**Table of maximum shift of a host atom, defect formation energy and gap between filled and empty levels for point defects in crystals that contain tungsten**

The following data cover 20 point defects in crystals that contain tungsten. Their maximum shift of a host atom, defect formation energy and gap between filled and empty levels were calculated with PBE+D3(BJ), using VASP.

| crystal | crystal structure | defect | max. shift of a host atom (Å) | defect formation energy (eV) | gap between filled and empty levels (eV) |
|---|---|---|---|---|---|
| WMo3Se2S6 | P3m1 | S vacancy (site 5 of 6), cell of 35 atoms | 0.074 | 3.324 | 0.00 |
| W3MoTe4Se4 | Cm | W vacancy (next to 5 Se and 1 Te), cell of 23 atoms | 0.497 | 4.093 | 0.00 |
| W4TeSe7 | Pm | Te-on-Se antisite (site 7 of 7), cell of 24 atoms | 0.070 | 0.845 | 0.69 |
| WMo3S8 | Pmm2 | W-on-Mo antisite (site 3 of 3), cell of 24 atoms | 0.005 | 0.162 | 0.77 |
| W2SeS3 | P3m1 | W vacancy (next to 6 S), cell of 23 atoms | 0.085 | 6.380 | 0.00 |
| W2MoTeS5 | Cm | S interstitial, cell of 28 atoms | 1.575 | 2.714 | 0.98 |
| WMoTeSe3 | Imm2 | Mo vacancy, cell of 23 atoms | 0.466 | 4.936 | 0.03 |
| W4Te3Se5 | P3m1 | Se-on-W antisite (site 4 of 4), cell of 36 atoms | 0.336 | 3.489 | 0.00 |
| WMoS4 | R3m | S vacancy (site 3 of 4), cell of 23 atoms | 0.050 | 3.453 | 0.42 |
| W4Se3S5 | P3m1 | Se-on-W antisite (site 3 of 4), cell of 36 atoms | 0.223 | 5.098 | 0.00 |
| W2Se3S | P3m1 | Se-on-S antisite, cell of 24 atoms | 0.028 | 0.538 | 0.81 |
| WMoSeS3 | Cm | Se vacancy, cell of 35 atoms | 0.096 | 2.684 | 0.39 |
| W2MoSe2S4 | Cm | S vacancy (site 1 of 4), cell of 26 atoms | 0.083 | 3.301 | 0.55 |
| WMo2S6 | Cm | S vacancy (site 4 of 6), cell of 26 atoms | 0.073 | 3.142 | 0.41 |
| WMoTe2S2 | P-6m2 | H interstitial, −0.75% biaxial strain in the (0001) plane, cell of 25 atoms | 0.035 | 0.178 | 0.00 |
| WMoTeS3 | P3m1 | Te-on-Mo antisite, cell of 24 atoms | 0.294 | 4.558 | 0.00 |
| WMo3Se4S4 | P3m1 | Mo vacancy (next to 3 S and 3 Se), cell of 35 atoms | 0.154 | 5.727 | 0.00 |
| W2Mo2Se7S | P3m1 | S interstitial, cell of 37 atoms | 1.464 | 1.531 | 0.32 |
| W3MoSe6S2 | P3m1 | S-on-Se antisite (site 3 of 6), cell of 36 atoms | 0.034 | -0.606 | 0.56 |
| WMoSe4 | P-3m1 | Mo vacancy, cell of 35 atoms | 0.034 | 5.452 | 0.00 |

Where the defect formation energy is higher, the gap between filled and empty levels is generally smaller. The S vacancy in WMoS4 is an exception: its defect formation energy is higher than that of the H interstitial in WMoTe2S2 (3.453 eV against 0.178 eV), yet its gap between filled and empty levels is larger (0.42 eV against 0.00 eV). The S interstitial in W2MoTeS5 and the Se vacancy in WMoSeS3 have nearly the same defect formation energy (2.714 eV and 2.684 eV) but clearly different gaps between filled and empty levels (0.98 eV and 0.39 eV).

The defects considered carry no charge, and their energies assume that atoms are exchanged with the pure elements.